Calculated density and minimum optical phonon frequency of crystals of four elements

For 14 crystals of four elements, density and minimum optical phonon frequency were computed at the EAM level using LAMMPS and are summarized in the table.

```
crystal      structure  density (g/cm³)  min. optical phonon at Γ (cm⁻¹)
Al3NiCuPt         P3m1             8.06                             52.7
Fe3CoNiPd           Cm             8.93                            123.8
Ti2TaCo8Mo        P3m1             8.96                             54.4
AlNiWMo          F-43m             9.82                            157.8
Fe6Co2Ni3Pt         Pm             9.96                             85.6
AlNi2Cu4Pt        R-3m            10.02                             83.8
Fe3Co4Ni4Pt       Pmm2            10.17                             85.3
TaCo3Ni3Mo          Pm            10.80                             64.2
Fe2Ni4PdPt        Pmm2            11.30                            104.0
TiTaW2Mo4       P4/mmm            12.54                            114.6
Co3Pd3PtW        P-4m2            13.26                             93.0
CoNiPdPt          P2/m            13.47                             77.7
Co2NiPdPt2        C2/m            14.49                             81.6
NiAg2Au4Pt      P4/mmm            16.23                            −38.4
```

The data give no consistent trend linking minimum optical phonon frequency to density. Negative entries in the phonon table denote imaginary frequencies, which indicate that the structure is not stable in this form.